Listed below are 10 films with (110) faces with their mean nearest-neighbour distance, electron affinity, surface energy and band gap, all calculated with PBEsol using the unnamed plane-wave code.

```
crystal          crystal structure    film  mean nearest-neighbour distance (Å)  electron affinity (eV)  surface energy (J/m²)  band gap (eV)
Cs2PtBr6(110)                Fm-3m  15.0 Å                               2.7397                   5.041                   0.11            1.3
SnSeS(110)                    Imma  10.6 Å                               2.5664                   5.307                   0.34            0.5
InAgS2(110)                 Pna2_1  10.6 Å                               2.4089                   5.045                   0.51            0.8
HfNF(110)             half-Heusler   9.1 Å                               2.1381                   1.908                   1.16            3.1
SnPbO3(110)                   Cmcm   9.3 Å                               2.0938                   3.882                   0.86            1.6
HfO2(110)                   Pca2_1  10.9 Å                               2.0374                   1.813                   1.64            3.9
Ca2Ti2MnO8(110)               C2/m   5.2 Å                               1.8991                   3.696                   0.96            1.6
TiO2(110)                 I4_1/amd  12.0 Å                               1.8643                   4.535                   1.25            2.3
ThGeO4(110)               I4_1/amd  12.8 Å                               1.8592                   3.629                   1.09            3.5
GeO2(110)                   rutile  12.5 Å                               1.8483                   6.391                   1.01            1.5
```

The largest band gap in the table belongs to HfO2(110), at 3.9 eV, and the smallest to SnSeS(110), at 0.5 eV. A larger electron affinity mostly goes with a smaller band gap in this table. The tendency does not hold for GeO2(110) and InAgS2(110). Although GeO2(110) has a larger electron affinity, 6.391 eV against 5.045 eV, its band gap of 1.5 eV is larger than the 0.8 eV of InAgS2(110). With an electron affinity of 3.696 eV, Ca2Ti2MnO8(110) is close to ThGeO4(110) at 3.629 eV. The band gap of Ca2Ti2MnO8(110), 1.6 eV, differs clearly from the 3.5 eV of ThGeO4(110).